**The calculated band gaps of a set of crystals with the rutile structure**

Using HSE06@PBE in GPAW, we calculated the band gaps of 8 crystals with the rutile structure, and the results are collected in the table below. Each structure had first been relaxed with r2SCAN, a separate method from that used for the calculations themselves. The figure for mean atomic mass is no product of the calculations: the formula fixes it.

| crystal | mean atomic mass (u) | band gap (eV) |
|---|---|---|
| PbBr2 | 122 | 3.26 |
| CaI2 | 98 | 4.59 |
| SrBr2 | 82 | 5.56 |
| CaBr2 | 67 | 5.69 |
| CaCl2 | 37 | 7.00 |
| MgCl2 | 32 | 6.13 |
| CaF2 | 26 | 9.03 |
| SiO2 | 20 | 7.69 |

CaF2 has the largest band gap in the table, 9.03 eV, and PbBr2 the smallest band gap, 3.26 eV. A higher mean atomic mass tends to go with a smaller band gap in this table. The comparison of CaCl2 with MgCl2 goes against the trend. With 37 u to 32 u, CaCl2 has the higher mean atomic mass, but with 7.00 eV to 6.13 eV, its band gap is the larger of the two. The series CaF2 9.03 eV, CaCl2 7.00 eV, CaBr2 5.69 eV, CaI2 4.59 eV shows the band gap decreasing steadily as one element is swapped for the next one down its group. If the table is split in two, the 3 crystals that contain bromine average 4.84 eV in band gap, while the remaining ones average 6.89 eV.